For this table we calculated the shear modulus, elastic constant C13 and formation energy of 10 crystals of space group P3m1, using PET-OMat-S+D3(BJ) as implemented in UPET. Mean atomic masses are taken from the formulas and are not part of the calculated output.

| crystal | shear modulus (GPa) | C13 (GPa) | formation energy (eV/atom) | mean atomic mass (u) |
|---|---|---|---|---|
| Al3Ga5Te8 | 15.90 | 4.51 | −0.309 | 90.6 |
| NaLi5Bi2 | 20.72 | 5.10 | −0.503 | 59.5 |
| ZrPCl | 21.55 | 10.90 | −1.244 | 52.5 |
| ZrHf2Se2S4 | 28.14 | 11.04 | −1.578 | 81.6 |
| ZrVSnS6 | 24.63 | 13.31 | −0.987 | 50.4 |
| GaIn3Te2S2 | 14.55 | 13.91 | −0.416 | 91.7 |
| TiSn2Se5S | 19.72 | 16.57 | −0.617 | 79.1 |
| SrAlGeH | 44.13 | 23.90 | −0.547 | 47.1 |
| Zn3HgSeS3 | 26.60 | 42.43 | −0.623 | 71.5 |
| SiSnC2 | 117.67 | 57.78 | 0.372 | 42.7 |

The shear modulus spans from 14.55 GPa for GaIn3Te2S2 up to 117.67 GPa for SiSnC2. As a rule of thumb for this set, the higher the mean atomic mass, the lower the shear modulus, with some exceptions. One exception is ZrHf2Se2S4. Its mean atomic mass is higher than that of NaLi5Bi2 (81.6 u against 59.5 u), yet its shear modulus is higher (28.14 GPa against 20.72 GPa). If you split the table, the 3 crystals that contain tin come to a mean shear modulus of 54.01 GPa, compared with 24.51 GPa for the rest.